This table gives electron mean free path at 300 K, Drude plasma energy, longitudinal speed of sound and product of resistivity and mean free path for 7 crystals that contain copper. None of these values are measured. They come from PBEsol calculations carried out in the unnamed code.

\begin{tabular}{lrrrrr}
\hline
crystal & structure & electron mean free path at 300 K (nm) & Drude plasma energy (eV) & longitudinal speed of sound (km/s) & resistivity × mean free path (×10⁻¹⁶ Ω m²) \\
\hline
CuAgSn2 & P-3m1 & 13.19 & 7.474 & 3.822 & 10.267 \\
ZrCu2Si2 & I4/mmm & 13.15 & 3.114 & 6.318 & 25.475 \\
InCu4Pd & F-43m & 10.81 & 5.077 & 4.654 & 13.618 \\
MgScCu2 & Heusler & 6.68 & 5.593 & 5.256 & 9.110 \\
LaCu2 & P6/mmm & 6.47 & 5.243 & 3.717 & 10.978 \\
CuAuGe2 & P-3m1 & 6.20 & 7.697 & 3.858 & 8.992 \\
TiAlNiCu & F-43m & 5.06 & 3.282 & 6.317 & 15.752 \\
\hline
\end{tabular}

The Drude plasma energy and the longitudinal speed of sound tend to move in opposite directions here: a higher Drude plasma energy usually comes with a lower longitudinal speed of sound. CuAuGe2 and LaCu2 go against this trend. CuAuGe2 has the higher Drude plasma energy of the two (7.697 eV against 5.243 eV), yet its longitudinal speed of sound (3.858 km/s) is higher than that of LaCu2 (3.717 km/s). Of all the crystals listed, ZrCu2Si2 has the highest longitudinal speed of sound, at 6.318 km/s. The lowest value belongs to LaCu2, at 3.717 km/s.